Here we compare 9 crystals with the rutile structure in terms of their minimum direct gap, density and lattice parameter a. The values were computed with r2SCAN, using the unnamed plane-wave code. Unlike the other columns, the mean atomic mass is not calculated but read off from the formula.

| crystal | minimum direct gap (eV) | density (g/cm³) | mean atomic mass (u) | a (Å) |
|---|---|---|---|---|
| ZnF2 | 4.3 | 5.0 | 34.5 | 4.7032 |
| MgBr2 | 4.0 | 3.8 | 61.4 | 6.3915 |
| NiF2 | 3.1 | 4.9 | 32.2 | 4.6485 |
| MgF2 | 8.1 | 3.2 | 20.8 | 4.6220 |
| MnO2 | 0.4 | 5.3 | 29.0 | 4.3832 |
| MgCl2 | 5.5 | 2.4 | 31.7 | 5.9465 |
| FeF2 | 1.3 | 4.3 | 31.3 | 4.6528 |
| ZrO2 | 4.1 | 5.3 | 41.1 | 4.8678 |
| MgH2 | 5.3 | 1.5 | 8.8 | 4.4846 |

In this set, no crystal exceeds MgBr2 in lattice parameter a (6.3915 Å), and none falls below MnO2 (4.3832 Å). On the whole, the mean atomic mass is higher in crystals whose lattice parameter a is larger, although not in every case. A counterexample is provided by MgCl2 and ZnF2. With a lattice parameter a of 5.9465 Å, MgCl2 lies above ZnF2 at 4.7032 Å, but its mean atomic mass, at 31.7 u, is lower than the 34.5 u found for ZnF2. A clear group trend appears in MgF2 4.6220 Å, MgCl2 5.9465 Å, MgBr2 6.3915 Å, where the lattice parameter a increases step by step as one element moves down its group. If we separate out the 4 crystals that contain magnesium, their mean lattice parameter a comes to 5.3612 Å, while the rest average 4.6511 Å.